Computed formation energy, effective hole mass and band gap for crystals that contain barium

We collect here the formation energy, effective hole mass and band gap of 8 crystals that contain barium. PBEsol calculations in VASP provide every value.

```
crystal             formation energy (eV/atom)  hole mass (mₑ)  band gap (eV)
Ba2LaAg5Te6 (C2/m)                      -0.823             0.3           0.75
BaHfBi2O6 (R32)                         -2.021             0.5           0.60
BaHfTiSnO6 (F-43m)                      -2.887             0.8           2.25
Ba2S3 (I4_1md)                          -1.720             1.1           1.49
Ba3ZrHf2O9 (P-3m1)                      -3.459             1.2           3.35
Ba3Al3Si2GeH3 (R3)                      -0.521             1.7           0.65
BaTa2O6 (Pbam)                          -3.087             1.7           2.86
BaHfAs2O8 (P-3m1)                       -2.272             1.9           3.70
```

On the whole, the formation energy falls as the band gap rises: where the band gap is larger, the formation energy is mostly lower. Ba2LaAg5Te6 and BaHfBi2O6 run against this trend: Ba2LaAg5Te6 has the larger band gap (0.75 eV against 0.60 eV), yet its formation energy is higher, -0.823 eV/atom against -2.021 eV/atom. Of the crystals in the table, 5 contain oxygen. Their mean band gap is 2.55 eV, against 0.96 eV for the remainder. At the top of the range in band gap stands BaHfAs2O8 with 3.70 eV. At the bottom stands BaHfBi2O6 with 0.60 eV.